Outward shift of the neighbours and maximum shift of a host atom of scandium vacancies in crystals that contain nitrogen

The following table collects outward shift of the neighbours and maximum shift of a host atom for 11 scandium vacancies in crystals that contain nitrogen. These are calculated values, obtained with MACE-MPA-0+D3(BJ) using MACE.

```
crystal    crystal structure                                      defect  mean outward shift of neighbours (Å)  max. shift of a host atom (Å)
ScInN2                Pmn2_1                Sc vacancy, cell of 31 atoms                                  0.22                            0.3
YScInN3                 Cmmm                Sc vacancy, cell of 23 atoms                                  0.18                            0.3
LaSc3N4                 Cmmm  Sc vacancy (site 2 of 2), cell of 31 atoms                                  0.16                            0.2
Sc3In2N5                R-3m  Sc vacancy (site 1 of 2), cell of 29 atoms                                  0.14                            0.1
Sc4InN5                 I4/m                Sc vacancy, cell of 29 atoms                                  0.14                            0.2
Sc3AlInN5                 Cm  Sc vacancy (site 3 of 3), cell of 29 atoms                                  0.13                            0.2
Y2Sc3AlN6               C2/m  Sc vacancy (site 2 of 2), cell of 35 atoms                                  0.13                            0.2
Sc3InN4                 R-3m  Sc vacancy (site 1 of 2), cell of 31 atoms                                  0.12                            0.1
YScAlInN4               P2/m                Sc vacancy, cell of 31 atoms                                  0.11                            0.1
ScAlInN3               P-3m1                Sc vacancy, cell of 47 atoms                                  0.10                            0.2
ScAlN2                P4/mmm                Sc vacancy, cell of 31 atoms                                  0.03                            0.1
```

Of all the crystals listed, the Sc vacancy in ScInN2 has the largest outward shift of the neighbours, at 0.22 Å. The smallest outward shift of the neighbours belongs to the Sc vacancy in ScAlN2, at 0.03 Å. Crystals with a larger outward shift of the neighbours tend to have a larger maximum shift of a host atom as well. We should not read too much into this tendency. For the Sc vacancy in Sc3In2N5 the outward shift of the neighbours is 0.14 Å and for the Sc vacancy in ScAlInN3 it is 0.10 Å, so the Sc vacancy in Sc3In2N5 has the larger outward shift of the neighbours. Its maximum shift of a host atom, however, is smaller, at 0.1 Å against 0.2 Å.